For 6 crystals that contain titanium, the density, c-axis Drude plasma energy and c-axis product of resistivity and mean free path were calculated with PBEsol using VASP 6.6.1, and the results are given in the following table.

<table>
<tr><th>crystal</th><th>structure</th><th>density (g/cm³)</th><th>c-axis Drude plasma energy (eV)</th><th>c-axis product of resistivity and mean free path (×10⁻¹⁶ Ω m²)</th></tr>
<tr><td>ZrHfTiN3</td><td>I4mm</td><td>9.091</td><td>4.4</td><td>16.403</td></tr>
<tr><td>TiAu</td><td>P4/nmm</td><td>12.393</td><td>3.0</td><td>25.828</td></tr>
<tr><td>TiAu2</td><td>I4/mmm</td><td>14.891</td><td>1.8</td><td>32.780</td></tr>
<tr><td>Ti2VC3</td><td>I4/mmm</td><td>5.330</td><td>4.7</td><td>11.350</td></tr>
<tr><td>Ti2Ta2CN</td><td>P3m1</td><td>10.343</td><td>3.2</td><td>11.975</td></tr>
<tr><td>TiAl</td><td>P4/nmm</td><td>3.860</td><td>4.3</td><td>11.943</td></tr>
</table>

- A larger c-axis product of resistivity and mean free path was usually found in the crystals whose density was higher.
- Compared with TiAl, Ti2VC3 had a higher density, 5.330 g/cm³ against 3.860 g/cm³, and yet a smaller c-axis product of resistivity and mean free path, 11.350 ×10⁻¹⁶ Ω m² against 11.943 ×10⁻¹⁶ Ω m², contrary to the tendency.
- Of the crystals in the table, TiAu2 had the highest density, at 14.891 g/cm³, and TiAl the lowest, at 3.860 g/cm³.